**Computed longitudinal speed of sound and transverse speed of sound for crystals of three elements**

For 7 crystals of three elements, the table lists longitudinal speed of sound and transverse speed of sound. These are calculated values, obtained with MACE-MPA-0 in MACE 0.3.16.

| crystal | structure | longitudinal speed of sound (km/s) | transverse speed of sound (km/s) |
|---|---|---|---|
| CsPt2S3 | R-3m | 2.980 | 1.6 |
| ScNiPt4 | Cmmm | 4.203 | 2.0 |
| FeNi2Pt | P4mm | 5.250 | 2.8 |
| TaCo6W | P-6m2 | 5.590 | 3.0 |
| Co6NiPd | Pmm2 | 5.769 | 3.1 |
| GeSn3O8 | C2/m | 6.844 | 3.8 |
| GeSnO4 | P2_1/c | 7.253 | 4.0 |

The order by transverse speed of sound and the order by longitudinal speed of sound are identical here, crystal for crystal. Of all the crystals here, GeSnO4 has the highest longitudinal speed of sound (7.253 km/s) and CsPt2S3 the lowest (2.980 km/s). The 3 crystals that contain platinum have a mean longitudinal speed of sound of 4.144 km/s, compared with 6.364 km/s for the rest.